Crystals that contain tellurium compared by volume per atom and effective hole mass

Below are the volume per atom and effective hole mass of 9 crystals that contain tellurium. The values are results of r2SCAN+rVV10 calculations carried out with VASP 6.6.1.

```json
[
  {"crystal": "Ge2TeSe", "structure": "Pmn2_1", "volume per atom (Å³)": 26.16, "hole mass (mₑ)": 0.20},
  {"crystal": "Ge4SnTe4Se", "structure": "R3m", "volume per atom (Å³)": 27.36, "hole mass (mₑ)": 0.17},
  {"crystal": "Pb4Sb2Te2S5", "structure": "R-3m", "volume per atom (Å³)": 27.72, "hole mass (mₑ)": 0.14},
  {"crystal": "AlGeTe3", "structure": "P-31m", "volume per atom (Å³)": 29.92, "hole mass (mₑ)": 0.32},
  {"crystal": "Cs2TeCl6", "structure": "Fm-3m", "volume per atom (Å³)": 30.96, "hole mass (mₑ)": 1.96},
  {"crystal": "AsTeI", "structure": "P3m1", "volume per atom (Å³)": 32.00, "hole mass (mₑ)": 0.51},
  {"crystal": "GeBiSb3Te7", "structure": "P3m1", "volume per atom (Å³)": 32.22, "hole mass (mₑ)": 0.09},
  {"crystal": "In2TeSe", "structure": "R3m", "volume per atom (Å³)": 32.58, "hole mass (mₑ)": 0.15},
  {"crystal": "ZnSnTe2", "structure": "P-6m2", "volume per atom (Å³)": 37.36, "hole mass (mₑ)": 0.62}
]
```

The values show no clear connection between effective hole mass and volume per atom.

Whether all of these crystals can actually be made is not shown by such calculations. Several exist only on paper.